We calculated layer spacing, ionisation energy and band gap for 7 sheets that contain tin. The method was LDA, and the program was VASP 6.6.1.

| crystal | form | layer spacing (Å) | ionisation energy (eV) | band gap (eV) |
|---|---|---|---|---|
| SnO | 3 layers | 4.67 | 4.47 | 0.20 |
| SnSb2Te4 | 2 layers | 13.53 | 4.80 | 0.27 |
| PtSnSe4 | 2 layers | 5.25 | 5.38 | 0.51 |
| SnSe2 | 3 layers | 5.88 | 6.01 | 0.53 |
| Sn3Se2S4 | 2 layers | 5.78 | 6.52 | 1.08 |
| PtSnS4 | 2 layers | 5.18 | 6.12 | 1.10 |
| SnS2 | parallel, S over S | 6.58 | 6.87 | 1.40 |

SnS2 has the largest band gap in the table, at 1.40 eV. SnO has the smallest, at 0.20 eV. The ionisation energy and the band gap tend to rise together. One exception involves Sn3Se2S4 and PtSnS4. Of the two, Sn3Se2S4 has the higher ionisation energy, 6.52 eV to 6.12 eV. Its band gap, at 1.08 eV, is smaller than the 1.10 eV of PtSnS4. Averaged over the 3 crystals that contain sulfur, the band gap is 1.19 eV. The remaining crystals give 0.38 eV.